Calculated formation energy and minimum direct gap for crystals of space group Cm

The following table gives formation energy and minimum direct gap for 8 crystals of space group Cm, as calculated by ABINIT at the PBE+D3(BJ) level. The mean atomic mass is not a calculated result. It follows from the chemical formula.

```json
[
  {"crystal": "MgPbBr2Cl2", "formation energy (eV/atom)": -1.506, "mean atomic mass (u)": 77, "minimum direct gap (eV)": 3.684},
  {"crystal": "Sn3Se4S2", "formation energy (eV/atom)": -0.418, "mean atomic mass (u)": 82, "minimum direct gap (eV)": 0.849},
  {"crystal": "CaMgBr2Cl2", "formation energy (eV/atom)": -2.136, "mean atomic mass (u)": 49, "minimum direct gap (eV)": 4.472},
  {"crystal": "MgCdBr2Cl2", "formation energy (eV/atom)": -1.506, "mean atomic mass (u)": 61, "minimum direct gap (eV)": 3.522},
  {"crystal": "Al4Te2SeS", "formation energy (eV/atom)": -0.511, "mean atomic mass (u)": 59, "minimum direct gap (eV)": 1.162},
  {"crystal": "Al2GaB3N6", "formation energy (eV/atom)": -0.800, "mean atomic mass (u)": 20, "minimum direct gap (eV)": 2.231},
  {"crystal": "MgHgBr2Cl2", "formation energy (eV/atom)": -1.262, "mean atomic mass (u)": 76, "minimum direct gap (eV)": 2.293},
  {"crystal": "In3Se2S", "formation energy (eV/atom)": -0.509, "mean atomic mass (u)": 89, "minimum direct gap (eV)": 0.436}
]
```

The data show a general tendency for formation energy to fall as minimum direct gap rises. One exception: minimum direct gap is 0.849 eV for Sn3Se4S2 and 0.436 eV for In3Se2S, while formation energy is -0.418 eV/atom for Sn3Se4S2 and -0.509 eV/atom for In3Se2S, so the formation energy of Sn3Se4S2 is higher despite its larger minimum direct gap.